## Calculated elastic constant C12 and shear modulus of crystals of space group F-43m that contain molybdenum

We begin with a table of 11 crystals of space group F-43m that contain molybdenum. It shows the elastic constant C12 and shear modulus of each crystal, calculated in UPET with PET-OMAD-S.

```
crystal  C12 (GPa)  shear modulus (GPa)
MoTeS        55.33                   16
TiNbMo2     144.18                   45
TiV4Mo      145.48                   40
NbVMo2      147.25                   59
TaV4Mo      147.37                   61
NbV4Mo      150.38                   49
NbWMo2      167.57                   86
TiAlWMo     186.33                   33
TaW2Mo      188.05                   98
NbRuMo2     188.58                   87
TaRuWMo     208.07                  101
```

The table suggests a connection between elastic constant C12 and shear modulus. Crystals with a higher elastic constant C12 usually show a higher shear modulus as well. The trend does not hold for TiAlWMo and NbVMo2. Although the elastic constant C12 of TiAlWMo is higher (186.33 GPa compared with 147.25 GPa), its shear modulus of 33 GPa is lower than the 59 GPa of NbVMo2. For TiAlWMo the elastic constant C12 is 186.33 GPa and for TaW2Mo it is 188.05 GPa, almost the same value. The shear modulus, on the other hand, is 33 GPa for TiAlWMo and 98 GPa for TaW2Mo.